## Density of states near the Fermi level and Fermi velocity of elemental crystals

Calculations with revPBE in FLEUR provided the density of states near the Fermi level and Fermi velocity of the 18 elemental crystals in the table. All crystal structures were relaxed beforehand with PBEsol.

| crystal | DOS within 0.2 eV of the Fermi level (states/eV per atom) | mean Fermi velocity (×10⁵ m/s) |
|---|---|---|
| Pd (hcp) | 2.28 | 2.32 |
| Y (hcp) | 1.94 | 2.61 |
| V (bcc) | 1.71 | 4.09 |
| Lu (hcp) | 1.63 | 3.07 |
| Nb (bcc) | 1.48 | 5.72 |
| Co (bcc) | 1.40 | 3.42 |
| Ta (bcc) | 1.30 | 6.11 |
| Ba (bcc) | 1.24 | 4.04 |
| Sr (bcc) | 1.18 | 2.86 |
| Ru (fcc) | 1.05 | 6.95 |
| Fe (bcc) | 0.92 | 4.15 |
| K (bcc) | 0.74 | 8.29 |
| In (bcc) | 0.47 | 15.02 |
| Na (bcc) | 0.45 | 10.78 |
| W (bcc) | 0.44 | 8.24 |
| Au (fcc) | 0.28 | 13.55 |
| Ag (P6_3/mmc) | 0.27 | 13.74 |
| Zn (hcp) | 0.20 | 13.84 |

The density of states near the Fermi level tends to decrease as the Fermi velocity increases: crystals whose Fermi velocity is higher mostly have a lower density of states near the Fermi level. An exception is V: its Fermi velocity is higher than that of Sr (4.09 ×10⁵ m/s against 2.86 ×10⁵ m/s), yet its density of states near the Fermi level is higher (1.71 states/eV per atom against 1.18 states/eV per atom).